Carbon vacancies in crystals that contain carbon: outward shift of the neighbours and defect formation energy

For 13 carbon vacancies in crystals that contain carbon, the outward shift of the neighbours and defect formation energy were calculated with PBE in GPAW and collected in the table below.

```
crystal	crystal structure	defect	mean outward shift of neighbours (Å)	defect formation energy (eV)
Si6SnC	R3m	C vacancy, cell of 31 atoms	0.43	-0.934
SiC	Cm	C vacancy (next to 3 C), cell of 29 atoms	0.37	1.347
TaNbC2	R-3m	C vacancy, cell of 27 atoms	0.10	0.300
TiTaC2	P4/mmm	C vacancy (next to 4 Ta and 2 Ti), cell of 31 atoms	0.09	0.686
NbSi3C4	P3m1	C vacancy (site 1 of 4), cell of 31 atoms	0.08	2.963
TaNb2C3	I4/mmm	C vacancy (next to 2 Nb and 4 Ta), cell of 29 atoms	0.08	0.509
Si5SnC6	R3	C vacancy (site 3 of 4), cell of 23 atoms	0.01	4.728
HfC	P6_3mc	C vacancy (site 2 of 2), cell of 31 atoms	0.01	1.990
Si3GeC2	Pmm2	C vacancy (site 2 of 3), cell of 23 atoms	-0.05	2.212
Si2C	P3m1	C vacancy (site 2 of 2), cell of 23 atoms	-0.10	3.285
Si3Ge5C4	Pm	C vacancy (site 4 of 4), cell of 23 atoms	-0.20	-0.888
Ge3C	P3m1	C vacancy, cell of 35 atoms	-0.24	-0.703
SiGe4C	P3m1	C vacancy, cell of 23 atoms	-1.02	-1.180
```

In these data, the outward shift of the neighbours did not follow the defect formation energy in any recognisable way. The C vacancy in Si6SnC showed the largest outward shift of the neighbours in the table (0.43 Å), while the smallest outward shift of the neighbours, -1.02 Å, was found for the C vacancy in SiGe4C.

Defect energies were calculated for neutral defects, with atoms exchanged with the pure elements.